For 10 crystals that contain aluminium, we calculated the Fermi velocity and density of states near the Fermi level with WC, using SIESTA 5.4.2, and the results are collected in the table below. The calculations start from structures that had already been relaxed with PBE.

| crystal | mean Fermi velocity (×10⁵ m/s) | DOS within 0.2 eV of the Fermi level (states/eV per atom) |
|---|---|---|
| ZnAl (R-3m) | 14.558 | 0.31 |
| AlGaSbN (Pmm2) | 7.389 | 0.31 |
| AlNiCu (Imm2) | 6.156 | 0.48 |
| MnAlNiPd (P4mm) | 5.065 | 0.53 |
| AlGaAsN (Pmm2) | 4.722 | 0.16 |
| AlCo (R-3m) | 3.282 | 0.92 |
| Al2CoCu (R3m) | 3.085 | 0.77 |
| AlCoAg (P3m1) | 2.975 | 0.79 |
| AlCoCu (P3m1) | 2.499 | 0.89 |
| AlCoNi (P3m1) | 2.173 | 1.05 |

As a rule, though not without exceptions, a higher Fermi velocity goes along with a lower density of states near the Fermi level in this set. The trend does not hold for AlNiCu and AlGaAsN. Although the Fermi velocity of AlNiCu, 6.156 ×10⁵ m/s, is higher than that of AlGaAsN, 4.722 ×10⁵ m/s, its density of states near the Fermi level is higher, at 0.48 states/eV per atom against 0.16 states/eV per atom. Of all the entries, AlCoNi reaches the highest density of states near the Fermi level, 1.05 states/eV per atom, whereas AlGaAsN shows the lowest, 0.16 states/eV per atom.